# Band gap and volume per atom for crystals that contain aluminium

For each of 6 crystals that contain aluminium, the band gap and volume per atom were calculated using r2SCAN as implemented in VASP, and the results are collected in the following table.

| crystal | band gap (eV) | volume per atom (Å³) |
|---|---|---|
| Al2CO (I-42d) | 2.299 | 11.143 |
| Hf2Ti2AlN3 (P6_3/mmc) | 0.000 | 12.483 |
| YAlGaInN4 (Cm) | 1.600 | 13.821 |
| ZnAl6Hg (P4/mmm) | 0.000 | 16.678 |
| Zr3HfAl12 (Amm2) | 0.000 | 17.100 |
| YAl3Ni (Pnma) | 0.000 | 17.320 |

YAl3Ni shows the largest volume per atom of all entries, 17.320 Å³. At the other end of the range lies Al2CO, with 11.143 Å³. There is a general tendency for the band gap to decrease as the volume per atom increases. The trend does not hold for YAlGaInN4 and Hf2Ti2AlN3. The volume per atom is larger for YAlGaInN4 (13.821 Å³) than for Hf2Ti2AlN3 (12.483 Å³), but the band gap of YAlGaInN4, 1.600 eV, is larger than the 0.000 eV of Hf2Ti2AlN3.